Carbon-doped crystals that contain nitrogen: substitution energy and change in volume per atom

The table covers 12 carbon-doped crystals that contain nitrogen. Each row gives substitution energy and change in volume per atom as calculated with MACE-MPA-0, using MACE.

```
crystal	crystal structure	defect	substitution energy (eV)	change in volume (%)
Sc5InN6	Cmmm	C-doped, cell of 24 atoms	2.99	1.20
BN	wurtzite	C-doped, cell of 72 atoms	2.90	1.12
Sc2GaN3	Immm	C-doped, cell of 30 atoms	2.81	1.26
GaN	wurtzite	C-doped, −0.75% biaxial strain in the (0001) plane, cell of 36 atoms	2.68	0.22
YIn3N4	Pm-3m	C-doped, cell of 32 atoms	2.62	0.22
CdSiN2	Pna2_1	C-doped, cell of 32 atoms	2.40	0.64
ScInN2	Cm	C-doped, cell of 36 atoms	2.18	0.72
Zr2HfTiN2	Amm2	C-doped, cell of 24 atoms	1.77	0.65
Ti2InN3	P-3m1	C-doped, cell of 24 atoms	1.71	0.43
AlGa3P2N2	Cm	C-doped, cell of 32 atoms	1.65	0.22
GaInAsN	R3m	C-doped, cell of 28 atoms	1.62	0.28
ZrTi4N5	I4/m	C-doped, cell of 30 atoms	1.35	0.18
```

The change in volume per atom is largest for C-doped Sc2GaN3, at 1.26 %, and smallest for C-doped ZrTi4N5, at 0.18 %. I see a tendency for the change in volume per atom to be larger in crystals whose substitution energy is higher.

C-doped GaN and C-doped Zr2HfTiN2 go against this: C-doped GaN has the higher substitution energy (2.68 eV against 1.77 eV), yet its change in volume per atom is smaller, 0.22 % against 0.65 %. Of the crystals in the table, 3 contain scandium. Their mean change in volume per atom is 1.06 %, against 0.44 % for the others. These are neutral defects, and the energies count atoms as exchanged with the pure elements.